### Calculated values of net spin moments per atom: crystals of space group P-62m

Listed here are 14 crystals of space group P-62m together with their net spin moments per atom, as calculated in VASP at the r2SCAN level. Before these calculations, the structures had been relaxed using PBE. The mean atomic mass given for each crystal follows from its formula alone.

\begin{tabular}{lrr}
\hline
crystal & net moment per atom (μB) & mean atomic mass (u) \\
\hline
GdInAu & 2.41 & 156 \\
FePtSb & 0.97 & 124 \\
Fe3Pt3SbAs2 & 1.01 & 114 \\
FePtAs & 1.04 & 109 \\
Co9RhIr2 & 1.53 & 85 \\
Co9Rh2Ir & 1.53 & 77 \\
MnRuAs & 1.37 & 77 \\
MnAgP & 1.60 & 65 \\
Fe2As & 1.48 & 62 \\
MnFeAs & 1.60 & 62 \\
TiCoGe & 0.21 & 60 \\
TiFeAs & 0.49 & 60 \\
MnNiP & 1.06 & 48 \\
Fe2P & 1.05 & 48 \\
\hline
\end{tabular}

The net spin moment per atom shows no obvious dependence on the mean atomic mass across the table. GdInAu has the largest net spin moment per atom in the table, at 2.41 μB, while TiCoGe has the smallest, at 0.21 μB.